We calculate the distance to the site's neighbours and maximum gap near the Fermi level of 9 zinc-doped crystals with PBE, using the unnamed plane-wave code, and collect the values in the table below.

```
crystal      crystal structure                      defect  mean distance to neighbours (Å)  max. gap near the Fermi level (eV)
GaBO3                     R-3c  Zn-doped, cell of 40 atoms                            1.796                               3.016
Al3BN4                  Cmc2_1  Zn-doped, cell of 48 atoms                            1.989                               3.485
ScAlInN3                    Cc  Zn-doped, cell of 36 atoms                            2.033                               1.983
Li2PNO6                    R32  Zn-doped, cell of 40 atoms                            2.161                               2.563
InCuPI              I2_12_12_1  Zn-doped, cell of 32 atoms                            2.343                               0.258
Al2GaInAsP3                 Cm  Zn-doped, cell of 48 atoms                            2.404                               1.162
Al2In2AsP3                Pmm2  Zn-doped, cell of 32 atoms                            2.420                               1.196
GaInCdSe4                  I-4  Zn-doped, cell of 35 atoms                            2.483                               1.097
Ag3Br2Cl                 P-3m1  Zn-doped, cell of 24 atoms                            2.757                               0.417
```

The table shows a tendency for the maximum gap near the Fermi level to decrease as the distance to the site's neighbours increases. The tendency does not hold between Zn-doped Al2In2AsP3 and Zn-doped InCuPI: the distance to the site's neighbours is 2.420 Å for Zn-doped Al2In2AsP3 and 2.343 Å for Zn-doped InCuPI, but the maximum gap near the Fermi level is 1.196 eV for Zn-doped Al2In2AsP3 and 0.258 eV for Zn-doped InCuPI, so Zn-doped Al2In2AsP3 has the larger maximum gap near the Fermi level. The largest distance to the site's neighbours belongs to Zn-doped Ag3Br2Cl (2.757 Å), the smallest to Zn-doped GaBO3 (1.796 Å).